Computed elastic constant C33, shear modulus and longitudinal speed of sound for crystals of space group P6/mmm

We calculated the elastic constant C33, shear modulus and longitudinal speed of sound of 14 crystals of space group P6/mmm. The calculations used MACE-MPA-0 and were run in MACE.

```json
[
  {"crystal": "HfB2", "C33 (GPa)": 421.18, "shear modulus (GPa)": 228.39, "longitudinal speed of sound (km/s)": 7.02},
  {"crystal": "HfCo3C2", "C33 (GPa)": 469.94, "shear modulus (GPa)": 168.56, "longitudinal speed of sound (km/s)": 6.98},
  {"crystal": "WB2", "C33 (GPa)": 419.26, "shear modulus (GPa)": 140.00, "longitudinal speed of sound (km/s)": 5.86},
  {"crystal": "NbCo6Si6", "C33 (GPa)": 409.95, "shear modulus (GPa)": 106.91, "longitudinal speed of sound (km/s)": 7.25},
  {"crystal": "TaCo6Ge6", "C33 (GPa)": 396.90, "shear modulus (GPa)": 81.03, "longitudinal speed of sound (km/s)": 5.65},
  {"crystal": "MnCoGe2", "C33 (GPa)": 279.26, "shear modulus (GPa)": 77.32, "longitudinal speed of sound (km/s)": 5.62},
  {"crystal": "YCo3Ir2", "C33 (GPa)": 305.12, "shear modulus (GPa)": 71.12, "longitudinal speed of sound (km/s)": 4.69},
  {"crystal": "ScCo5", "C33 (GPa)": 304.79, "shear modulus (GPa)": 67.51, "longitudinal speed of sound (km/s)": 5.99},
  {"crystal": "GdRu3Si2", "C33 (GPa)": 236.52, "shear modulus (GPa)": 61.36, "longitudinal speed of sound (km/s)": 5.43},
  {"crystal": "MgCo6Sn6", "C33 (GPa)": 266.07, "shear modulus (GPa)": 46.37, "longitudinal speed of sound (km/s)": 4.59},
  {"crystal": "In2Ni3Sb", "C33 (GPa)": 189.77, "shear modulus (GPa)": 43.83, "longitudinal speed of sound (km/s)": 4.39},
  {"crystal": "RhPb", "C33 (GPa)": 194.53, "shear modulus (GPa)": 40.10, "longitudinal speed of sound (km/s)": 3.70},
  {"crystal": "KMg9Co2", "C33 (GPa)": 22.20, "shear modulus (GPa)": 12.25, "longitudinal speed of sound (km/s)": 4.32},
  {"crystal": "TlSb2", "C33 (GPa)": 72.40, "shear modulus (GPa)": 8.57, "longitudinal speed of sound (km/s)": 2.58}
]
```

The shear modulus and the longitudinal speed of sound tend to rise together. A higher shear modulus usually comes with a higher longitudinal speed of sound. HfCo3C2 and NbCo6Si6 break the tendency. With 168.56 GPa, HfCo3C2 has a higher shear modulus than NbCo6Si6, which has 106.91 GPa. Yet the longitudinal speed of sound of HfCo3C2, 6.98 km/s, is lower than that of NbCo6Si6, 7.25 km/s. TaCo6Ge6 and ScCo5 form one more exception. The shear modulus is higher for TaCo6Ge6 (81.03 GPa) than for ScCo5 (67.51 GPa). The longitudinal speed of sound, however, is lower for TaCo6Ge6. It is 5.65 km/s, compared with 5.99 km/s for ScCo5. Of all crystals in the table, NbCo6Si6 has the highest longitudinal speed of sound and TlSb2 the lowest.